Here we turn to 12 crystals of three elements. Their effective electron mass and mean nearest-neighbour distance, as listed in the table, come from calculations with PBEsol performed in ABINIT 10.8.3.

```
crystal   structure  electron mass (mₑ)  mean nearest-neighbour distance (Å)
ScGaO3          R3m                0.28                                2.021
AlBN2          P3m1                0.49                                1.642
MgZn3O4       P-43m                0.21                                1.967
Al3AsP2        P3m1                0.32                                2.383
Al2HgS4         I-4                0.24                                2.306
BaTiO3         P4mm                0.59                                2.083
AlGa2N3        P3m1                0.20                                1.918
CdSnO3          R-3                0.16                                2.089
AlInP2        P-4m2                0.25                                2.420
Li4PH        I4_1/a                0.33                                1.974
MgZn3Se4         Cm                0.11                                2.453
AlPS4           I-4                0.72                                2.094
```

Ordering the crystals by effective electron mass does not bring any clear order into their values of mean nearest-neighbour distance. The largest mean nearest-neighbour distance in the table, 2.453 Å, belongs to MgZn3Se4, whereas AlBN2 has the smallest, 1.642 Å.